Films that contain silicon, calculated mean nearest-neighbour distance, work function and surface energy

We calculated the mean nearest-neighbour distance, work function and surface energy of 12 films that contain silicon with PBEsol, using VASP. The results are collected in the table.

```
crystal        crystal structure    film  mean nearest-neighbour distance (Å)  work function (eV)  surface energy (J/m²)
ZrWSi(010)                  Ima2   9.4 Å                               2.5612                3.48                   2.92
Co2Si(001)                  Pnma   3.5 Å                               2.2824                4.53                   2.66
HfPtSi(010)                 Pnma   7.7 Å                               2.5059                4.63                   2.57
NiSi(100)                   Pnma  15.3 Å                               2.2624                4.85                   2.44
NbWSi4(010)               P2_1/m   9.1 Å                               2.5650                4.17                   2.37
NiIrSi2(100)              Pmn2_1   5.2 Å                               2.2922                4.88                   2.22
ZrTiSi4(110)                C2/m   7.0 Å                               2.4708                3.24                   2.09
BSi2As(110)                I-42d   9.0 Å                               2.0565                4.59                   1.64
CaPd2Si2(100)             I4/mmm   8.3 Å                               2.5176                4.18                   1.34
LaSi(010)                   Pnma   5.9 Å                               2.7538                3.08                   1.07
NiSi2P3(100)                Imm2   5.2 Å                               2.2054                5.15                   1.03
Si4SnC(100)                 Imm2   5.4 Å                               2.1382                4.92                   0.98
```

At the top of the range for mean nearest-neighbour distance was LaSi(010) with 2.7538 Å. At the bottom was BSi2As(110) with 2.0565 Å. As a tendency, a larger mean nearest-neighbour distance went with a smaller work function in this table. An exception to this was found in NiIrSi2(100) compared with BSi2As(110): 2.2922 Å against 2.0565 Å for the mean nearest-neighbour distance, which is larger for NiIrSi2(100), but 4.88 eV against 4.59 eV for the work function, which is larger for NiIrSi2(100).